Using VASP 6.6.1 at the PBE level, we obtained the band gap and maximum zone-centre phonon frequency without LO shift of 18 crystals of three elements, as listed below.

```
crystal,band gap (eV),"max. phonon at Γ, no LO shift (cm⁻¹)"
SrMgH4 (Cmc2_1),2.7,1378
BeSiN2 (I-42d),3.6,869
GaB5P6 (P31m),1.0,781
ScSbO4 (Cmmm),1.4,731
ZnSnN2 (P3m1),0.0,597
Al3BAs4 (P-4m2),0.9,561
ZrHfN (Cmmm),0.0,544
Mg2ZnN2 (P-3m1),0.6,518
MgCd2O3 (P-3m1),0.6,480
MnCd3O4 (Pm-3m),0.0,388
Ca2ClF3 (R3m),5.9,364
AlGaCo2 (P4/mmm),0.0,351
VZn2Al (P4/mmm),0.0,325
InCuSe2 (P6_3/mmc),0.0,308
Lu3PbS4 (Pm-3m),0.0,238
SrNi2As2 (I4/mmm),0.0,224
CaCdSn2 (P4/mmm),0.0,188
Ca2CdPd (Amm2),0.0,187
```

Crystals with a higher maximum zone-centre phonon frequency without LO shift tend to have a larger band gap as well. One departure from this trend involves ZnSnN2 and Ca2ClF3: although the maximum zone-centre phonon frequency without LO shift of ZnSnN2 is higher (597 cm⁻¹ versus 364 cm⁻¹), its band gap, 0.0 eV, is smaller than that of Ca2ClF3, 5.9 eV. For the 3 entries that contain magnesium, the mean maximum zone-centre phonon frequency without LO shift is 792 cm⁻¹, against 444 cm⁻¹ for the others.